Computed formation energies of crystals that contain germanium

For 12 crystals that contain germanium, formation energies were computed with PBE, using GPAW 26.7.0, and are collected below. The mean atomic mass follows from the formula alone and is not an output of the runs.

```json
[
  {"crystal": "Si3Ge3N8 (R-3m)", "mean atomic mass (u)": 29.6, "formation energy (eV/atom)": -0.322},
  {"crystal": "Zr3Si2GeN8 (Pm)", "mean atomic mass (u)": 36.8, "formation energy (eV/atom)": -0.911},
  {"crystal": "GeC (WC type)", "mean atomic mass (u)": 42.3, "formation energy (eV/atom)": 1.535},
  {"crystal": "Ge3C2 (Cm)", "mean atomic mass (u)": 48.4, "formation energy (eV/atom)": 0.771},
  {"crystal": "SrMgGe (P-6m2)", "mean atomic mass (u)": 61.5, "formation energy (eV/atom)": -0.396},
  {"crystal": "NbGaGeC (R3m)", "mean atomic mass (u)": 61.8, "formation energy (eV/atom)": 0.270},
  {"crystal": "SiGeSn4C4 (I-4)", "mean atomic mass (u)": 62.4, "formation energy (eV/atom)": 0.606},
  {"crystal": "Ca2AgGe (P4/mmm)", "mean atomic mass (u)": 65.2, "formation energy (eV/atom)": -0.460},
  {"crystal": "Zn3Ge3Sb4F4 (Imm2)", "mean atomic mass (u)": 69.8, "formation energy (eV/atom)": -0.653},
  {"crystal": "Si4Ge3Sn2Pb (Pm)", "mean atomic mass (u)": 77.5, "formation energy (eV/atom)": 0.181},
  {"crystal": "Ge4Sn3Se7 (C2/m)", "mean atomic mass (u)": 85.7, "formation energy (eV/atom)": -0.297},
  {"crystal": "Ge3Sn2Pb3 (Pm)", "mean atomic mass (u)": 134.6, "formation energy (eV/atom)": 0.173}
]
```

Plotted against each other, formation energy and mean atomic mass scatter without a clear trend in this set. Looking down the formation energy column, the values run from −0.911 eV/atom for Zr3Si2GeN8 to 1.535 eV/atom for GeC.